Calculated mean nearest-neighbour distance and band gap of 13 sheets that contain bismuth. Method PBE+D3(BJ), program Quantum ESPRESSO.

```json
[
  {"crystal": "Bi2S3", "form": "single layer", "mean nearest-neighbour distance (Å)": 2.7761, "band gap (eV)": 1.15},
  {"crystal": "Bi2TeSe2", "form": "parallel, Se over Bi", "mean nearest-neighbour distance (Å)": 2.9409, "band gap (eV)": 0.84},
  {"crystal": "CdBiClO2", "form": "2 layers", "mean nearest-neighbour distance (Å)": 2.2414, "band gap (eV)": 3.03},
  {"crystal": "BiTeI", "form": "2 layers", "mean nearest-neighbour distance (Å)": 3.1181, "band gap (eV)": 1.24},
  {"crystal": "LaBiS2O", "form": "single layer", "mean nearest-neighbour distance (Å)": 2.5127, "band gap (eV)": 0.90},
  {"crystal": "BiSbSe3", "form": "3 layers", "mean nearest-neighbour distance (Å)": 2.8627, "band gap (eV)": 0.26},
  {"crystal": "SnBiSbSe4", "form": "single layer", "mean nearest-neighbour distance (Å)": 2.8835, "band gap (eV)": 0.53},
  {"crystal": "Bi2Se3", "form": "2 layers", "mean nearest-neighbour distance (Å)": 2.9025, "band gap (eV)": 0.51},
  {"crystal": "BiSbI6", "form": "single layer", "mean nearest-neighbour distance (Å)": 3.0459, "band gap (eV)": 2.30},
  {"crystal": "Bi3SbTe6", "form": "single layer", "mean nearest-neighbour distance (Å)": 3.0550, "band gap (eV)": 0.93},
  {"crystal": "BiIO", "form": "2 layers", "mean nearest-neighbour distance (Å)": 2.6918, "band gap (eV)": 1.58},
  {"crystal": "Bi2S2O", "form": "2 layers", "mean nearest-neighbour distance (Å)": 2.5042, "band gap (eV)": 0.67},
  {"crystal": "Al2Cu2Bi2S3Cl8", "form": "single layer", "mean nearest-neighbour distance (Å)": 2.2336, "band gap (eV)": 1.35}
]
```

Mean nearest-neighbour distance shows no clear dependence on band gap among these crystals. The largest band gap belongs to CdBiClO2 at 3.03 eV, the smallest band gap to BiSbSe3 at 0.26 eV. 4 crystals contain selenium. Their mean band gap is 0.54 eV, that of the others 1.46 eV.